Computed mean nearest-neighbour distance, formation energy and band gap across crystals of space group C2/m that contain calcium

Below are 16 crystals of space group C2/m that contain calcium with their mean nearest-neighbour distance, formation energy and band gap, as calculated using the unnamed code with r2SCAN.

| crystal | mean nearest-neighbour distance (Å) | formation energy (eV/atom) | band gap (eV) |
|---|---|---|---|
| Ca2MgHg3O6 | 2.0469 | −1.83 | 2.7 |
| BaCa5 | 3.9649 | 0.03 | 0.0 |
| Ba2SrCa15 | 3.9636 | 0.02 | 0.0 |
| SrCaCd4P4 | 2.7076 | −0.73 | 1.3 |
| Ba2SrCaLi4Bi4 | 3.0610 | −1.01 | 0.7 |
| Ca3Zr2HfN6 | 2.3028 | −1.79 | 0.8 |
| Sr2CaMgCu4Sb4 | 2.7810 | −0.66 | 0.0 |
| CaMg2Hg3O6 | 2.0291 | −1.75 | 2.6 |
| Ca3Nb2O8 | 1.9441 | −3.12 | 4.7 |
| SrCa4O5 | 2.3784 | −3.15 | 4.1 |
| Ca2Mg4Te3S3 | 2.6950 | −1.52 | 1.9 |
| CaCu2Sn2 | 2.6685 | −0.34 | 0.0 |
| Sr2CaMgCu4P4 | 2.5472 | −0.84 | 0.0 |
| Ba2SrCaCu4Bi4 | 2.9438 | −0.64 | 0.0 |
| Ca2TaN3 | 2.2140 | −1.45 | 1.2 |
| SrCaCd4Sb4 | 2.9646 | −0.62 | 0.4 |

For the 4 entries that contain oxygen, the mean band gap comes to 3.5 eV. For the rest it is 0.5 eV. Formation energy and band gap tend to move in opposite directions here, with some exceptions. One exception: SrCaCd4Sb4 has the higher formation energy (−0.62 eV/atom against −0.84 eV/atom for Sr2CaMgCu4P4), yet its band gap (0.4 eV) is larger than that of Sr2CaMgCu4P4 (0.0 eV).